# Calculated distance to the site's neighbours and change in volume per atom across point defects in crystals that contain molybdenum

This table gives the distance to the site's neighbours and change in volume per atom of 19 point defects in crystals that contain molybdenum. Every value was computed with LDA using VASP 6.6.1.

| crystal | crystal structure | defect | mean distance to neighbours (Å) | change in volume (%) |
|---|---|---|---|---|
| Mo2TeSe2S | P3m1 | 25% As | 2.54 | -1.281 |
| Al5AgWMo | P4/mmm | Mg-doped, cell of 32 atoms | 2.74 | -0.249 |
| TaMo4 | I4/m | Zr-doped, cell of 25 atoms | 2.77 | 0.653 |
| WMoSe3S | P3m1 | 25% Bi | 2.83 | 3.797 |
| MoSiC2 | P3m1 | As-doped, cell of 32 atoms | 2.41 | 2.919 |
| Mo | bcc | W-doped, cell of 32 atoms | 2.70 | 0.092 |
| WMoN2 | P3m1 | 12.5% Sn | 2.37 | 2.144 |
| Nb2W2Mo | I4/mmm | 25% Hf | 2.79 | 1.224 |
| NbMo3S8 | Pmm2 | 12.5% P | 2.40 | -1.183 |
| Ba2CaMoO6 | I4/m | 8.33% F | 2.16 | 0.793 |
| MoN | P6_3/mmc | 25% Lu | 2.36 | 5.972 |
| Ru5Mo | P-6m2 | 5% Co | 2.63 | -0.895 |
| TaWMo3P5 | P3m1 | 6.67% Se | 2.53 | 0.826 |
| WMoTe4 | P2_1/m | 12.5% Sb | 2.73 | -2.648 |
| Re3MoO12 | Cmmm | 4.17% H | 1.90 | -0.274 |
| WMo3N4 | P-6m2 | C-doped, cell of 32 atoms | 2.14 | 0.217 |
| Al10CoMo | R-3 | Pt-doped, cell of 48 atoms | 2.77 | 1.009 |
| WMoC2 | P-3m1 | O-doped, cell of 36 atoms | 2.23 | -0.171 |
| ReWMo2S8 | Pmm2 | 12.5% P | 2.41 | -3.549 |

Here, change in volume per atom and distance to the site's neighbours show no consistent connection. The 3 crystals that contain nitrogen have a mean change in volume per atom of 2.778 %, the others one of 0.066 %. MoN with 25% Lu has the largest change in volume per atom in the table, at 5.972 %, and ReWMo2S8 with 12.5% P the smallest, at -3.549 %.